The following 17 crystals that contain platinum were calculated with LDA in GPAW, and the table gives their density of states near the Fermi level, formation energy and Fermi velocity. The column of mean atomic mass is included for reference and is determined by composition alone.

```
crystal                DOS within 0.2 eV of the Fermi level (states/eV per atom)  formation energy (eV/atom)  mean atomic mass (u)  mean Fermi velocity (×10⁵ m/s)
BaHfPt2 (Amm2)                                                               0.7                     −0.5672                   176                            3.13
MnFePt (P3m1)                                                                1.3                      0.0130                   102                            3.29
PtMo (Pmma)                                                                  0.7                     −0.3652                   146                            3.76
LuPt3 (Cu3Au type)                                                           0.7                     −1.0540                   190                            4.07
AuPt3 (Cu3Au type)                                                           1.0                      0.0725                   196                            4.08
TaPt (Pmma)                                                                  0.8                     −0.6473                   188                            4.16
SrHfPt2 (Amm2)                                                               0.5                     −0.6972                   164                            4.60
CaHfPt2 (Amm2)                                                               0.5                     −0.8766                   152                            4.62
AuPt (P4/mmm)                                                                0.8                      0.0985                   196                            4.95
TaGaPt2 (Heusler)                                                            0.6                     −0.4463                   160                            5.21
YPt2Sn (Heusler)                                                             0.5                     −0.9020                   149                            7.28
PtGe (NiAs type)                                                             0.4                     −0.4619                   134                            7.96
Ag3Pt (Cmmm)                                                                 0.3                     −0.0063                   130                            8.06
AlCuPt (half-Heusler)                                                        0.4                     −0.2666                    95                            9.33
AlCuPt (Imm2)                                                                0.3                     −0.6085                    95                            9.34
Al2Pt (I4/mmm)                                                               0.2                     −0.7214                    83                            9.67
LiAgPtSn (F-43m)                                                             0.3                     −0.4522                   107                           10.60
```

At the upper end of the Fermi velocity range is LiAgPtSn with 10.60 ×10⁵ m/s. At the lower end is BaHfPt2 with 3.13 ×10⁵ m/s. Crystals with a higher Fermi velocity tend to have a lower density of states near the Fermi level, though not in every case. AuPt3 and BaHfPt2 do not follow this tendency. AuPt3 has the higher Fermi velocity (4.08 ×10⁵ m/s against 3.13 ×10⁵ m/s), but its density of states near the Fermi level (1.0 states/eV per atom) is higher than that of BaHfPt2 (0.7 states/eV per atom). For the series CaHfPt2 4.62 ×10⁵ m/s, SrHfPt2 4.60 ×10⁵ m/s, BaHfPt2 3.13 ×10⁵ m/s, in which only one element changes down its group, each step lowers the Fermi velocity. The 3 crystals that contain aluminium have a mean Fermi velocity of 9.45 ×10⁵ m/s. For the others the mean is 5.41 ×10⁵ m/s.